The table below lists the degree of spin polarisation near the Fermi level, density of states near the Fermi level and maximum atomic spin moment of 9 crystals of four elements, calculated with SCAN in GPAW. The geometries used were taken from prior relaxations with PBE. No calculation was needed for the mean atomic mass, which followed from the formula.

| crystal | degree of spin polarisation (%) | mean atomic mass (u) | DOS within 0.2 eV of the Fermi level (states/eV per atom) | max. spin moment of an atom (μB) |
|---|---|---|---|---|
| Li2HfCoP2 (P-4m2) | 93.90 | 52.21 | 0.2 | 1.450 |
| VFeCoGe (F-43m) | 90.15 | 59.59 | 0.3 | 1.252 |
| Al3CoNiIr (P3m1) | 43.90 | 65.13 | 0.3 | 1.255 |
| Mn3GaFe3Bi (P-6m2) | 29.65 | 76.38 | 0.7 | 2.527 |
| YFe2ReSi2 (Cmmm) | 19.99 | 73.83 | 0.6 | 2.035 |
| Mn2GaAg4Sn (R-3m) | 18.72 | 91.22 | 0.3 | 4.118 |
| Mn2GaAg4Pb (R-3m) | 17.73 | 102.28 | 0.3 | 4.167 |
| Mn2GaAg4Si (R-3m) | 14.58 | 79.90 | 0.3 | 4.074 |
| VFeIrGe (F-43m) | 9.12 | 92.91 | 0.3 | 2.220 |

As a rule, where the maximum atomic spin moment was larger, the mean atomic mass was higher too. Against the tendency, Mn2GaAg4Si shows a larger maximum atomic spin moment than VFeIrGe (4.074 μB vs. 2.220 μB), while its mean atomic mass is lower (79.90 u vs. 92.91 u). The mean maximum atomic spin moment was 4.120 μB among the 3 crystals that contain silver and 1.790 μB among the rest.